## Computed Sommerfeld coefficient and maximum instantaneous d-shell moment across crystals that contain titanium

For 10 crystals that contain titanium, the Sommerfeld coefficient and maximum instantaneous d-shell moment were calculated with PBEsol+DMFT using w2dynamics 1.1.5 on the bands of Quantum ESPRESSO 7.5, and the table gives the results. The crystal structures were relaxed beforehand with r2SCAN. The calculations assume a paramagnet at 600 K.

| crystal | Sommerfeld coefficient γ (mJ/(K²·mol of atoms)) | max. instantaneous moment of a d shell (μB) |
|---|---|---|
| Zr2TiTaN2 (Amm2) | 1.020 | 1.50 |
| TiRu (CsCl type) | 0.659 | 1.56 |
| TiIr (CsCl type) | 4.703 | 1.58 |
| Ti6AlSnC2 (Fm-3m) | 1.903 | 1.61 |
| TiW (Cmmm) | 4.019 | 1.63 |
| TiSiGe (F222) | 1.017 | 1.64 |
| Ti2SiGe (Pmc2_1) | 0.629 | 1.64 |
| TiAl3 (Pmmm) | 1.348 | 1.66 |
| TiAl5 (R-3c) | 1.831 | 1.70 |
| TiCu7 (P-6m2) | 1.509 | 1.72 |

At 1.72 μB, the maximum instantaneous d-shell moment of TiCu7 is the largest in the set, and at 1.50 μB, that of Zr2TiTaN2 is the smallest. The Sommerfeld coefficient and the maximum instantaneous d-shell moment vary here without an evident connection.